I computed band gaps for 10 crystals that contain nitrogen with LDA, using GPAW 26.7.0. The results are in the table. The structures were relaxed beforehand with r2SCAN. The mean atomic mass is not a calculated result. It follows from the formula.

```
crystal            mean atomic mass (u)  band gap (eV)
HfWN2 (P3m1)                      97.59            0.0
HfN (NiAs type)                   96.25            0.0
AlTlPN (Pmc2_1)                   69.09            0.0
Nb2WCN2 (I4mm)                    68.28            0.0
Ga3InN4 (P3m1)                    47.50            0.4
Hf3Si6Ge3N16 (P1)                 40.93            2.9
AlGaPN (P3m1)                     35.42            0.0
Sc5InN6 (P-6m2)                   35.30            1.0
Sc3AlInN5 (Imm2)                  34.67            0.7
Al3P2N (Pm)                       26.15            0.5
```

A higher mean atomic mass tends to go with a smaller band gap, though not in every case. Compare Hf3Si6Ge3N16 and Al3P2N. The mean atomic mass of Hf3Si6Ge3N16 is higher (40.93 u against 26.15 u), but its band gap, 2.9 eV, is larger than that of Al3P2N, 0.5 eV. I also find Ga3InN4 and AlGaPN out of line. With 47.50 u for Ga3InN4 and 35.42 u for AlGaPN, Ga3InN4 has the higher mean atomic mass. Its band gap, 0.4 eV, is still larger than that of AlGaPN, 0.0 eV.